# Crystals of space group Cm: calculated effective electron masses

For 9 crystals of space group Cm, the effective electron masses given below were computed with SIESTA at the PBEsol+D3(BJ) level. The crystal structures entering these calculations had been optimized with PBEsol. The mean atomic mass requires no calculation and is obtained from the chemical formula.

| crystal | mean atomic mass (u) | electron mass (mₑ) |
|---|---|---|
| AlInB6N8 | 20 | 0.58 |
| Al3Ga3As2P4 | 47 | 0.33 |
| AlGaO3 | 29 | 0.31 |
| In2SiGeO7 | 40 | 0.29 |
| Al2GaInO6 | 33 | 0.29 |
| Mg2Zn3O5 | 32 | 0.24 |
| AlGa6InN8 | 42 | 0.17 |
| AlIn4P5 | 64 | 0.09 |
| ZnCd3Se4 | 90 | 0.07 |

Of all entries, AlInB6N8 shows the largest effective electron mass, 0.58 mₑ, whereas the effective electron mass of ZnCd3Se4, 0.07 mₑ, is the smallest. In general, the mean atomic mass is lower where the effective electron mass is larger, although the relation is not strict. One departure from the trend concerns Al3Ga3As2P4 and Mg2Zn3O5: the effective electron mass of Al3Ga3As2P4 is larger (0.33 mₑ versus 0.24 mₑ), yet its mean atomic mass (47 u) is higher than that of Mg2Zn3O5 (32 u).

Calculations of this sort leave open whether all the crystals can be produced, as some of them have not been realised beyond theory.